Calculations with PET-OMat-S in UPET gave the density and volume per atom of the 10 crystals of space group I-4m2 in this table. Only the mean atomic mass is taken from the formula. The calculations do not supply it.

| crystal | density (g/cm³) | mean atomic mass (u) | volume per atom (Å³) |
|---|---|---|---|
| ZnCd2S3 | 4.45 | 64 | 24.04 |
| GaGeBiS4 | 5.11 | 69 | 22.26 |
| ZnCd2Se3 | 5.27 | 88 | 27.69 |
| Mg2VBiN4 | 6.55 | 46 | 11.55 |
| LiCuAgS2 | 4.86 | 48 | 16.56 |
| ZnCd2Te3 | 5.48 | 112 | 33.98 |
| ZrNbSi2O8 | 4.59 | 31 | 11.10 |
| ZnCd4TeS4 | 4.80 | 77 | 26.67 |
| Ga3AsN2 | 5.70 | 52 | 15.14 |
| HfTiS4 | 4.39 | 59 | 22.33 |

The largest volume per atom belongs to ZnCd2Te3, at 33.98 Å³, and the smallest volume per atom to ZrNbSi2O8, at 11.10 Å³. As a tendency, the volume per atom is larger where the mean atomic mass is higher. GaGeBiS4 and ZnCd2S3 go against it. Although the mean atomic mass of GaGeBiS4 (69 u) is higher than that of ZnCd2S3 (64 u), its volume per atom (22.26 Å³) is smaller than the 24.04 Å³ of ZnCd2S3. The mean volume per atom is 28.09 Å³ among the 4 crystals that contain cadmium and 16.49 Å³ among the rest. The volume per atom grows at every step along ZnCd2S3 24.04 Å³, ZnCd2Se3 27.69 Å³, ZnCd2Te3 33.98 Å³, where one element moves down its group.